Listed below are 8 crystals with the fluorite structure together with their lattice parameter a and density of states near the Fermi level. These values were obtained from PBE+D3(BJ) calculations in VASP.

| crystal | a (Å) | DOS within 0.2 eV of the Fermi level (states/eV per atom) |
|---|---|---|
| TaS2 | 5.97 | 1.3 |
| AuO2 | 5.16 | 0.8 |
| CuCl2 | 6.09 | 1.6 |
| WO2 | 4.92 | 1.5 |
| LaH2 | 5.60 | 0.3 |
| AgF2 | 5.41 | 2.0 |
| LuH2 | 4.97 | 0.2 |
| HfSe2 | 6.48 | 0.3 |

From these data, no systematic connection between lattice parameter a and density of states near the Fermi level can be identified. The lattice parameter a is nearly the same for WO2 and LuH2 (4.92 Å and 4.97 Å), but their densities of states near the Fermi level differ clearly, at 1.5 states/eV per atom and 0.2 states/eV per atom. Of the crystals in the table, HfSe2 has the largest lattice parameter a, at 6.48 Å, and WO2 has the smallest, at 4.92 Å.